**Mean nearest-neighbour distance and surface energy across a set of films with (001) faces**

Using SevenNet-0 in SevenNet 0.13.0, mean nearest-neighbour distance and surface energy were calculated for 10 films with (001) faces, and the table gives the results.

| crystal | crystal structure | film | mean nearest-neighbour distance (Å) | surface energy (J/m²) |
|---|---|---|---|---|
| MnGaFeAs(001) | P2_1 | 4.7 Å | 2.423 | 0.8 |
| HfGeO4(001) | I4_1/a | 7.8 Å | 1.849 | 0.9 |
| MnCu5(001) | P2/m | 12.7 Å | 2.550 | 1.0 |
| HfO2(001) | I4_1/amd | 5.3 Å | 2.066 | 1.2 |
| Ge2SnO6(001) | C2/c | 8.0 Å | 1.823 | 1.3 |
| Co2SiGe(001) | P2_1 | 13.5 Å | 2.314 | 1.4 |
| CoRh(001) | C2/m | 7.9 Å | 2.512 | 1.9 |
| Pt4Ir(001) | I4/m | 5.9 Å | 2.753 | 2.2 |
| Hf2NbN3(001) | Immm | 9.5 Å | 2.151 | 2.3 |
| VB(001) | Cmcm | 8.9 Å | 2.003 | 3.3 |

Of the crystals in the table, VB(001) has the highest surface energy, 3.3 J/m², and MnGaFeAs(001) the lowest surface energy, 0.8 J/m². The mean nearest-neighbour distance does not follow the surface energy in any clear way across these crystals. The 3 crystals that contain oxygen have a mean surface energy of 1.1 J/m², the others one of 1.8 J/m².